Crystals that contain vanadium: density of states near the Fermi level and volume per atom

Each of the 11 crystals that contain vanadium in the table was calculated with PBE in CP2K 2026.2, and the columns give the density of states near the Fermi level and volume per atom that came out.

| crystal | DOS within 0.2 eV of the Fermi level (states/eV per atom) | volume per atom (Å³) |
|---|---|---|
| VB (Cmcm) | 0.3 | 9.049 |
| TaVC2 (P4/mmm) | 0.5 | 10.211 |
| Ca2VGeO6 (P4/mmm) | 0.2 | 11.094 |
| V3Pb (Pm-3n) | 1.4 | 16.232 |
| ScZrTaV (Pmm2) | 1.1 | 19.226 |
| VPbS3 (cubic perovskite) | 0.7 | 20.464 |
| HfNbV2N4 (P-6m2) | 0.3 | 9.975 |
| NbVSiC (R3m) | 0.9 | 13.039 |
| HfVWC3 (P3m1) | 0.5 | 10.501 |
| NbV3Si3Ge (Pm) | 0.6 | 14.397 |
| ZrTiVSi3 (Amm2) | 0.5 | 15.625 |

Among these crystals, Ca2VGeO6 has the lowest density of states near the Fermi level, 0.2 states/eV per atom, while V3Pb has the highest density of states near the Fermi level, 1.4 states/eV per atom. If you compare two crystals from the table, the one with the higher density of states near the Fermi level usually also has the larger volume per atom. An example that breaks the trend is TaVC2, which has a higher density of states near the Fermi level than Ca2VGeO6 (0.5 states/eV per atom and 0.2 states/eV per atom) but a volume per atom that is smaller (10.211 Å³ and 11.094 Å³).